### Table of density and mean nearest-neighbour distance for crystals of space group P4/mmm that contain ruthenium

The table lists the density and mean nearest-neighbour distance of 15 crystals of space group P4/mmm that contain ruthenium, calculated with r2SCAN in VASP. Mean atomic masses were computed from the formula of each crystal and are not results of the calculations.

\begin{tabular}{lrrr}
\hline
crystal & density (g/cm³) & mean nearest-neighbour distance (Å) & mean atomic mass (u) \\
\hline
LiLaRu2O6 & 6.208 & 2.085 & 44 \\
Sr2RuSnO6 & 6.330 & 2.158 & 49 \\
Sr3Zr2RuO9 & 5.602 & 2.188 & 46 \\
HfTiRu4Si4 & 8.133 & 2.468 & 74 \\
Al3Co2Ru & 6.919 & 2.487 & 50 \\
Al4CuRu & 4.586 & 2.520 & 45 \\
VRuSi2 & 6.889 & 2.537 & 52 \\
Al2NiRu & 7.050 & 2.539 & 53 \\
Al6CoPtRu4 & 8.652 & 2.549 & 68 \\
Zn2Ru4GeSn & 10.606 & 2.620 & 91 \\
Ti2TaRu4Mo & 10.809 & 2.675 & 97 \\
NbAlRu6 & 10.655 & 2.688 & 91 \\
TiRu5W4 & 14.526 & 2.690 & 129 \\
TiTa2Ru3 & 12.885 & 2.698 & 119 \\
Ta2CuRu & 14.277 & 2.707 & 132 \\
\hline
\end{tabular}

Ta2CuRu has the largest mean nearest-neighbour distance of all entries, 2.707 Å, while LiLaRu2O6 has the smallest mean nearest-neighbour distance, 2.085 Å. The mean atomic mass tends to increase with the mean nearest-neighbour distance: crystals whose mean nearest-neighbour distance is larger mostly have a higher mean atomic mass. An exception is VRuSi2: its mean nearest-neighbour distance is larger than that of HfTiRu4Si4 (2.537 Å against 2.468 Å), yet its mean atomic mass is lower (52 u against 74 u). Al4CuRu and Sr2RuSnO6 also depart from the trend. Al4CuRu has the larger mean nearest-neighbour distance (2.520 Å against 2.158 Å) but the lower mean atomic mass (45 u against 49 u). A similar mean nearest-neighbour distance does not imply a similar mean atomic mass, as seen for NbAlRu6 (2.688 Å, 91 u) and Ta2CuRu (2.707 Å, 132 u). Whether each of these crystals can be made is not determined by these calculations, and some are known only on paper.